For 7 crystals of space group Pa-3 that contain sulfur I calculated the density and volume per atom with PET-OMAD-S, using UPET, and the following table sets out the results. One column differs from the others: the mean atomic mass is given by the formula, not by the calculations.

```
crystal,density (g/cm³),volume per atom (Å³),mean atomic mass (u)
MgS2,2.631,18.603,29
TiS2,3.572,17.351,37
CdS2,4.729,20.665,59
FeS2,5.275,12.587,40
PdS2,5.630,16.767,57
PtS2,8.779,16.342,86
IrS2,9.331,15.207,85
```

If I compare two crystals from the table, the one with the higher density more often than not has the smaller volume per atom. I would point to PtS2 and FeS2 as a case that goes against this. Although PtS2 has the higher density (8.779 g/cm³, compared with 5.275 g/cm³), its volume per atom (16.342 Å³) is larger than that of FeS2 (12.587 Å³). Density is mass over volume per atom, so PtS2 can be denser than FeS2 with more room per atom only because its atoms are heavier, at 86 u against 40 u. I find the largest volume per atom for CdS2, at 20.665 Å³, and the smallest for FeS2, at 12.587 Å³.